The table below lists the outward shift of the neighbours and defect formation energy of 8 point defects in crystals that contain tantalum. All values were calculated with MACE-MPA-0 in MACE.

```
crystal    crystal structure                                             defect  mean outward shift of neighbours (Å)  defect formation energy (eV)
TaNbC2                 P-6m2                Ta-on-Nb antisite, cell of 32 atoms                                 -0.02                         -0.23
Ba2LaTaO6                R-3                       Ba vacancy, cell of 39 atoms                                  0.28                          6.17
Ba2TiTaO6             P4/mmm         O vacancy (next to 2 Ta), cell of 29 atoms                                 -0.07                          6.73
ScTaO4                  P2/c                Ta-on-Sc antisite, cell of 24 atoms                                 -0.08                          3.48
Y2TaNbO8                  C2   Nb-on-Y antisite (site 1 of 2), cell of 24 atoms                                 -0.08                          5.18
TaNb3Al12               P2/m  Nb-on-Al antisite (site 6 of 6), cell of 32 atoms                                  0.02                          1.93
Ta2AsP                 P-6m2                        P vacancy, cell of 35 atoms                                  0.00                          3.72
TaNbN                   P31m          N vacancy (site 2 of 2), cell of 26 atoms                                  0.00                          3.24
```

Within this set of crystals, the defect formation energy and the outward shift of the neighbours showed no clear connection.